**Point defects in crystals that contain sulfur, with calculated distance to the site's neighbours and change in volume per atom**

Here you will find 8 point defects in crystals that contain sulfur, each with its distance to the site's neighbours and change in volume per atom. None of these values are measured. They come from PBE calculations run in VASP.

| crystal | crystal structure | defect | mean distance to neighbours (Å) | change in volume (%) |
|---|---|---|---|---|
| Al2CS | R3m | 12.5% Ge | 2.0031 | -0.27 |
| Cr2CuS4 | spinel | Zn-doped, cell of 28 atoms | 2.3270 | 1.43 |
| ZrHfS3O | Amm2 | F-doped, cell of 24 atoms | 2.3590 | 1.40 |
| Rh2S3 | R-3c | Pb-doped, cell of 30 atoms | 2.7014 | 4.32 |
| ZrSiS | P4/nmm | Se-doped, cell of 24 atoms | 2.7609 | 1.19 |
| CdS | I-4m2 | Cl-doped, −0.5% biaxial strain in the (001) plane, cell of 32 atoms | 2.8131 | 1.59 |
| NaLi4Ag3S4 | P-43m | 25% Pb | 2.9152 | 13.45 |
| In2SeS2 | C2 | 25% Br | 3.1651 | 10.01 |

Across the table, a larger distance to the site's neighbours tends to go with a larger change in volume per atom. Se-doped ZrSiS and Zn-doped Cr2CuS4 go against this tendency. Se-doped ZrSiS has the larger distance to the site's neighbours of the two (2.7609 Å against 2.3270 Å), yet its change in volume per atom (1.19 %) is smaller than that of Zn-doped Cr2CuS4 (1.43 %). NaLi4Ag3S4 with 25% Pb has the largest change in volume per atom in the table, at 13.45 %. The smallest change in volume per atom belongs to Al2CS with 12.5% Ge, at -0.27 %.